This page collects calculated density and effective electron mass for 10 crystals that contain nitrogen. The calculations were carried out in VASP 6.6.1 at the PBEsol level.

```
crystal     structure  density (g/cm³)  electron mass (mₑ)
B3P2C6N            P1            3.368                0.79
ScAlGaN3           Cc            4.283                1.12
Ga7As2P3N2         Cm            5.045                0.07
Sc3AlGaBN6         Cm            3.942                0.67
Si3Sn3N8           C2            5.426                0.25
Al2Ga3N5           Cm            5.028                0.22
Si5CN8            I-4            3.513                0.55
MgSnN2          I-42d            5.091                0.13
AlGa4InN6          P3            5.919                0.17
ZrZnN2           Ima2            4.358                0.89
```

Density and effective electron mass tend to run in opposite directions: where the density is higher, the effective electron mass is mostly smaller. ZrZnN2 and Si5CN8 go against this. Although the density of ZrZnN2 (4.358 g/cm³) is higher than that of Si5CN8 (3.513 g/cm³), a larger effective electron mass is obtained for ZrZnN2: 0.89 mₑ against 0.55 mₑ. Likewise, ScAlGaN3 is found to have a higher density than B3P2C6N (4.283 g/cm³ and 3.368 g/cm³, respectively), yet an effective electron mass that is larger (1.12 mₑ and 0.79 mₑ). The density of AlGa4InN6, 5.919 g/cm³, is the highest value in the table. At the other end, 3.368 g/cm³ is obtained for B3P2C6N.